Calculation results for crystals of four elements, mean nearest-neighbour distance, band gap and density

Quantum ESPRESSO was used with PBE to calculate the mean nearest-neighbour distance, band gap and density of 7 crystals of four elements. The table gives the results. Mean atomic mass depends only on the formula. It is not a result of the calculations.

```
crystal            mean nearest-neighbour distance (Å)  band gap (eV)  density (g/cm³)  mean atomic mass (u)
GeSnTeSe (P4/mmm)                                 3.01          0.000              6.0                 99.48
ZrPtSiGe (Pmn2_1)                                 2.57          0.000              9.2                 96.75
LaTa2AgO7 (I-4m2)                                 2.05          1.523              7.2                 65.52
Zr2TiSiO8 (Cmm2)                                  1.91          2.208              4.8                 32.20
La2LuAl3O9 (Cmmm)                                 2.02          3.373              7.0                 45.18
CdGeBiN (P3m1)                                    2.21          0.000              7.0                102.01
RbPbIBr2 (P4/mmm)                                 3.28          1.488              4.2                115.88
```

Where the mean atomic mass is higher, the band gap is mostly smaller. Check RbPbIBr2 and GeSnTeSe for yourself. RbPbIBr2 has the higher mean atomic mass (115.88 u, against 99.48 u for GeSnTeSe), yet its band gap (1.488 eV) is larger than that of GeSnTeSe (0.000 eV). The crystals that contain germanium number 3. They have a mean band gap of 0.000 eV. For the rest it is 2.148 eV.